This table lists electron affinity, ionisation energy and minimum direct gap for 6 films with (11-20) faces. All values were calculated with PBE+D3(BJ) in VASP 6.6.1. Before these calculations, all structures had been relaxed with r2SCAN.

```
crystal           crystal structure   film  electron affinity (eV)  ionisation energy (eV)  minimum direct gap (eV)
GaAs(11-20)                wurtzite  6.1 Å                   4.422                     5.3                     1.38
InN(11-20)                 wurtzite  3.6 Å                   4.343                     5.4                     1.26
AlGaInAs3(11-20)               P3m1  6.2 Å                   4.678                     5.1                     0.69
In5Sb2P3(11-20)                 R3m  6.5 Å                   4.411                     5.0                     0.62
GaInAs2(11-20)                  R3m  6.2 Å                   4.559                     5.0                     0.73
Hg3TeS2(11-20)                 P3m1  6.6 Å                   4.488                     5.3                     0.83
```

The minimum direct gap ranges from 0.62 eV for In5Sb2P3(11-20) to 1.38 eV for GaAs(11-20). A larger minimum direct gap tends to go with a higher ionisation energy. Compare GaAs(11-20) with InN(11-20). The minimum direct gap of GaAs(11-20), 1.38 eV, is larger than the 1.26 eV of InN(11-20). The ionisation energy of GaAs(11-20), 5.3 eV, is lower than the 5.4 eV of InN(11-20). This goes against the tendency.